## A comparison of minimum direct gaps across crystals that contain oxygen

The minimum direct gaps shown below were computed for 8 crystals that contain oxygen using vdW-DF-C09 in SIESTA. Structural relaxation had been carried out beforehand with PBEsol, and these structures were used without change. Note that the mean atomic mass is determined by the composition, not by the calculations.

```
crystal            minimum direct gap (eV)  mean atomic mass (u)
Al2O3 (R-3c)                         6.132                 20.39
GaInO3 (R-3)                         1.817                 46.51
GaInO3 (Cm)                          1.467                 46.51
Sr2YTaO6 (I4/m)                      3.895                 54.11
K2Na2I2O (I4/mmm)                    1.450                 56.28
RbKSn2O3 (R-3m)                      1.089                 58.57
SrHfO3 (I4/mcm)                      4.131                 62.82
HfO2 (Pbca)                          3.924                 70.16
```

Knowing the mean atomic mass of a crystal in this set says little about its minimum direct gap. The largest minimum direct gap in the table belongs to Al2O3 (6.132 eV), and the smallest to RbKSn2O3 (1.089 eV).